### Calculated formation energy and mean nearest-neighbour distance of crystals that contain palladium

We calculated the formation energy and mean nearest-neighbour distance of 12 crystals that contain palladium with PBE in VASP 6.6.1. The results are collected in the table below.

```
crystal,structure,formation energy (eV/atom),mean nearest-neighbour distance (Å)
Co2AgPd,P-6m2,0.2672,2.642
Pd4C,Pm-3m,0.2289,2.233
Ni6Pd,R-3,0.0244,2.487
Zn2Ni3Pd3N2,P4mm,0.0116,2.092
In2Au4Pd3Sb3,P3m1,-0.0210,2.742
PdSi,rock salt,-0.1000,2.529
Pd4AsP3Br4,P1,-0.1853,2.345
CoPdGe2,P2_1,-0.1991,2.403
In3Pd8Bi,P-6m2,-0.4020,2.718
Ti4PdPt3Si8,Pm,-0.4886,2.479
Pd2Si,antifluorite,-0.6147,2.481
PdPt3Si4,Pmc2_1,-0.6414,2.442
```

The highest formation energy in the table belongs to Co2AgPd (0.2672 eV/atom), and the lowest to PdPt3Si4 (-0.6414 eV/atom). In this table, the formation energy and the mean nearest-neighbour distance show no clear relation. If we take the 4 crystals that contain silicon, their average formation energy is -0.4612 eV/atom. The remaining crystals average -0.0344 eV/atom.